The table below lists the quasiparticle mass enhancement and maximum lasting d-shell moment of 12 crystals that contain vanadium, calculated with PBEsol+DMFT in w2dynamics 1.1.5 on the bands of Quantum ESPRESSO 7.5. Structural relaxation had been carried out beforehand with r2SCAN, and the resulting structures were used without further change. The DMFT results are for the paramagnetic state at 600 K. It should be kept in mind that the mean atomic mass follows from the formula and is therefore not an outcome of the calculations.

```
crystal            mean atomic mass (u)  mass enhancement  max. lasting moment of a d shell (μB)
Ta5V (Cmmm)                         159              1.14                                    0.5
VIr2W (Imma)                        155              1.11                                    0.2
VW2 (I4/mmm)                        140              1.07                                    0.1
V3W (Fm-3m)                          84              1.28                                    0.4
VWB2 (Amm2)                          64              1.12                                    0.1
NbV2WSi4 (Pmm2)                      61              1.21                                    0.3
V6SiSn (Pm-3)                        57              1.34                                    0.3
VMn3 (Cu3Au type)                    54              1.83                                    0.8
Zr3VC4 (Cmmm)                        47              1.12                                    0.2
Zr2VC3 (P-3m1)                       45              1.14                                    0.2
VWSi2C4 (P3m1)                       42              1.05                                    0.1
VB2 (P6/mmm)                         24              1.19                                    0.1
```

The largest quasiparticle mass enhancement in the table belongs to VMn3, at 1.83, while the smallest is that of VWSi2C4, at 1.05. On the whole, the quasiparticle mass enhancement is larger where the maximum lasting d-shell moment is larger. The tendency does not hold for VIr2W and VB2. The maximum lasting d-shell moment is 0.2 μB for VIr2W and 0.1 μB for VB2, but the quasiparticle mass enhancement of VIr2W, 1.11, is smaller than the 1.19 of VB2.